**Maximum shift of a host atom and defect formation energy for a set of point defects in crystals that contain antimony: calculated values**

The table below lists the maximum shift of a host atom and defect formation energy of 13 point defects in crystals that contain antimony, calculated with PET-MAD-S 1.6 in UPET.

```
crystal	crystal structure	defect	max. shift of a host atom (Å)	defect formation energy (eV)
Ba2AlSb	Amm2	Ba vacancy (next to 4 Al, 8 Ba and 3 Sb), cell of 31 atoms	0.169	2.205
Mg14AgSb	P-6m2	Mg vacancy (next to 10 Mg and 2 Sb), cell of 31 atoms	0.103	0.635
GaAlSb2	Cm	Al-on-Ga antisite (site 1 of 3), cell of 36 atoms	0.007	-0.065
Ga2SbAs	P-4m2	Ga vacancy, cell of 31 atoms	0.433	2.451
ZnGeSb2	I-42d	Sb vacancy, cell of 31 atoms	0.475	1.939
LiSb	P4/mmm	Sb vacancy, cell of 31 atoms	0.151	-0.401
BiSb3Te2Se4	–	Se vacancy (site 3 of 4), sheet, cell of 19 atoms	0.182	1.519
Sb2Se3	–	Se-on-Sb antisite (6-fold site), sheet, cell of 30 atoms	0.307	2.047
YSb	rock salt	Sb vacancy, cell of 31 atoms	0.060	0.608
InSbTe3	P-1	Sb-on-Te antisite (next to 3 In, 2 Sb and 1 Te), cell of 30 atoms	0.162	0.434
InBSbN	R3m	N vacancy, cell of 27 atoms	0.266	2.055
BiSbTe2Se	–	Te-on-Se antisite, sheet, cell of 35 atoms	0.109	0.409
SrCu2Sb2	P4/nmm	Sr interstitial, cell of 31 atoms	2.656	2.319
```

Crystals with a higher defect formation energy tend to have a larger maximum shift of a host atom as well, although the relation is not strict. The tendency does not hold for the Ba vacancy in Ba2AlSb and the Sb vacancy in ZnGeSb2: with 2.205 eV the defect formation energy of the Ba vacancy in Ba2AlSb is higher than the 1.939 eV of the Sb vacancy in ZnGeSb2, while the maximum shift of a host atom of the Ba vacancy in Ba2AlSb, 0.169 Å, is smaller than that of the Sb vacancy in ZnGeSb2, 0.475 Å. At the two ends of the range in maximum shift of a host atom are the Al-on-Ga antisite in GaAlSb2, with 0.007 Å, and the Sr interstitial in SrCu2Sb2, with 2.656 Å.